Table of maximum shift of a host atom and defect formation energy for bismuth vacancies in crystals that contain oxygen

This page collects 11 bismuth vacancies in crystals that contain oxygen together with their maximum shift of a host atom and defect formation energy, which we calculated with PBE using VASP 6.6.1.

| crystal | crystal structure | defect | max. shift of a host atom (Å) | defect formation energy (eV) |
|---|---|---|---|---|
| Bi13O20 | I23 | Bi vacancy (4-fold site), cell of 32 atoms | 0.82 | 5.187 |
| TiMoBi2O8 | C2 | Bi vacancy (site 2 of 2), cell of 23 atoms | 0.67 | 6.240 |
| TiWBi2O8 | C2 | Bi vacancy (site 1 of 2), cell of 23 atoms | 0.46 | 6.535 |
| BiFeO3 | R3c | Bi vacancy, cell of 29 atoms | 0.37 | 3.578 |
| AlFeBi2O6 | R3 | Bi vacancy (site 1 of 2), cell of 29 atoms | 0.35 | 4.156 |
| Sc2AlBiO6 | R3 | Bi vacancy, cell of 39 atoms | 0.35 | 3.428 |
| ScFe2BiO6 | R3 | Bi vacancy, cell of 39 atoms | 0.34 | 2.719 |
| ScFeBi2O6 | R3 | Bi vacancy (site 1 of 2), cell of 29 atoms | 0.29 | 3.654 |
| CuBiTeO | P4/nmm | Bi vacancy, cell of 31 atoms | 0.21 | 0.181 |
| Bi2SeO2 | I4/mmm | Bi vacancy, cell of 24 atoms | 0.18 | 4.094 |
| La2BiO2 | I4/mmm | Bi vacancy, cell of 24 atoms | 0.13 | 1.261 |

The maximum shift of a host atom and the defect formation energy broadly move together here, with a larger maximum shift of a host atom typically paired with a higher defect formation energy. The Bi vacancy in Sc2AlBiO6 and the Bi vacancy in Bi2SeO2 break the pattern: the Bi vacancy in Sc2AlBiO6 has the larger maximum shift of a host atom of the two (0.35 Å versus 0.18 Å), and still its defect formation energy (3.428 eV) is lower than that of the Bi vacancy in Bi2SeO2 (4.094 eV). The same happens with the Bi vacancy in Bi13O20 and the Bi vacancy in TiWBi2O8: although the maximum shift of a host atom of the Bi vacancy in Bi13O20 is larger (0.82 Å compared with 0.46 Å), the defect formation energy of the Bi vacancy in Bi13O20 is lower, at 5.187 eV against 6.535 eV for the Bi vacancy in TiWBi2O8. The Bi vacancy in TiWBi2O8 shows the highest defect formation energy in this set, 6.535 eV, and the Bi vacancy in CuBiTeO the lowest, 0.181 eV.

Each defect is neutral, and its energy is computed for atoms exchanged with the pure elements.